We calculate the effective hole mass and effective electron mass of 12 crystals of three elements with optB88-vdW, using VASP, and collect the results in the table below. A relaxation with PBEsol provides the crystal structures for these calculations. We take the mean atomic mass from the formula, not from the calculations.

| crystal | hole mass (mₑ) | mean atomic mass (u) | electron mass (mₑ) |
|---|---|---|---|
| Lu2Sn2O7 (C2/m) | 2.15 | 63.6 | 0.39 |
| Cd6Te5Se (P3m1) | 0.13 | 116.0 | 0.05 |
| Hf2SnO6 (P-3m1) | 0.99 | 63.5 | 0.63 |
| LaH2F (P4/mmm) | 0.71 | 40.0 | 0.91 |
| Li3AsO4 (Pmn2_1) | 2.92 | 20.0 | 0.62 |
| SiSn3O8 (C2/m) | 1.52 | 42.7 | 0.23 |
| Sc3Al2N5 (C2/m) | 0.43 | 25.9 | 0.33 |
| Al5In3Sb8 (Cm) | 0.11 | 90.8 | 0.05 |
| Ce2SnO6 (P-3m1) | 2.16 | 55.0 | 2.28 |
| Al5As3P2 (R3m) | 0.32 | 42.2 | 0.34 |
| B4PN3 (Cm) | 0.36 | 14.5 | 0.45 |
| AlIn3P4 (P-43m) | 0.22 | 61.9 | 0.10 |

Crystals with a larger effective hole mass mostly have a larger effective electron mass as well. The tendency does not hold for SiSn3O8 and B4PN3. With 1.52 mₑ against 0.36 mₑ, SiSn3O8 has the larger effective hole mass, yet its effective electron mass (0.23 mₑ) is smaller than that of B4PN3 (0.45 mₑ). The 5 crystals that contain oxygen have a mean effective hole mass of 1.95 mₑ, the others one of 0.33 mₑ. Lu2Sn2O7 and Ce2SnO6 have nearly the same effective hole mass (2.15 mₑ and 2.16 mₑ), but clearly different effective electron masses (0.39 mₑ and 2.28 mₑ).